The following values of formation energy, Debye temperature and longitudinal speed of sound were computed for 12 crystals of space group P3m1 that contain nitrogen. All calculations were performed with MACE-MPA-0 in MACE.

| crystal | formation energy (eV/atom) | elastic Debye temperature (K) | longitudinal speed of sound (km/s) |
|---|---|---|---|
| Zr5Hf3N8 | -1.730 | 564.5 | 6.79 |
| HfNbCrN3 | -1.081 | 512.2 | 6.47 |
| TaSiN2 | -0.726 | 473.6 | 6.20 |
| AlGaBN3 | -0.739 | 715.9 | 8.72 |
| TaMo7N8 | -0.454 | 627.6 | 7.73 |
| Nb4MoCN4 | -0.744 | 613.3 | 8.17 |
| NbVCN | -0.525 | 619.1 | 8.01 |
| Ta2NbVC2N2 | -0.592 | 450.3 | 6.22 |
| ZrTaNb4N6 | -1.128 | 631.8 | 8.10 |
| Al5GaP3N3 | -0.757 | 551.2 | 7.75 |
| ZrHfCrN3 | -1.320 | 520.4 | 6.36 |
| Mg4Si3SnN8 | -0.755 | 530.8 | 7.32 |

If the crystals are compared pairwise, the one with the higher Debye temperature mostly also has the higher longitudinal speed of sound. If TaMo7N8 is compared with Nb4MoCN4, the tendency is seen to be reversed. The Debye temperature of TaMo7N8 (627.6 K) is higher than that of Nb4MoCN4 (613.3 K), whereas its longitudinal speed of sound (7.73 km/s) is lower than that of Nb4MoCN4 (8.17 km/s). Of the crystals listed, AlGaBN3 has the highest Debye temperature (715.9 K), while Ta2NbVC2N2 has the lowest Debye temperature (450.3 K).